Calculated values of Poisson's ratio, Debye temperature and density for 17 crystals that contain niobium follow. All runs used PBEsol in the unnamed code.

| crystal | Poisson's ratio | elastic Debye temperature (K) | density (g/cm³) |
|---|---|---|---|
| TiNb (Cmmm) | 0.3837 | 304.05 | 6.9 |
| Nb5MnGe2 (P-4m2) | 0.2934 | 436.30 | 8.8 |
| NbV5CoRh (Pmm2) | 0.2970 | 512.74 | 8.0 |
| Ti3NbN4 (Pmmm) | 0.2351 | 871.06 | 6.3 |
| Li3NbS4 (P-43m) | 0.2605 | 206.31 | 1.8 |
| NbMo (Cmme) | 0.3296 | 396.85 | 9.6 |
| TiNbAl2 (P4/mmm) | 0.2889 | 481.48 | 5.0 |
| NbMn2Ge (Ama2) | 0.3158 | 470.09 | 8.9 |
| NbAg4 (I4/m) | 0.3793 | 249.20 | 10.4 |
| Hf2NbMo3N6 (P-62m) | 0.2427 | 655.45 | 10.8 |
| NaLiNb2O6 (R3) | 0.2999 | 433.51 | 4.3 |
| BaSrTiNbO6 (Pmmm) | 0.2609 | 588.55 | 6.0 |
| HfTa2NbC4 (C2/m) | 0.2159 | 614.83 | 12.6 |
| NbPt2Mo5 (P-4m2) | 0.3442 | 365.59 | 12.9 |
| TiTaNbC3 (Imm2) | 0.2147 | 726.54 | 9.3 |
| Ti7NbC4 (R3m) | 0.2907 | 533.72 | 5.0 |
| ZrNbC2 (P4/nmm) | 0.2106 | 749.82 | 7.3 |

The Debye temperature tends to be lower where the Poisson's ratio is higher. Compare NbMn2Ge and Li3NbS4: the Poisson's ratio is 0.3158 against 0.2605, the Debye temperature 470.09 K against 206.31 K, so NbMn2Ge combines a higher Poisson's ratio with a Debye temperature that is higher.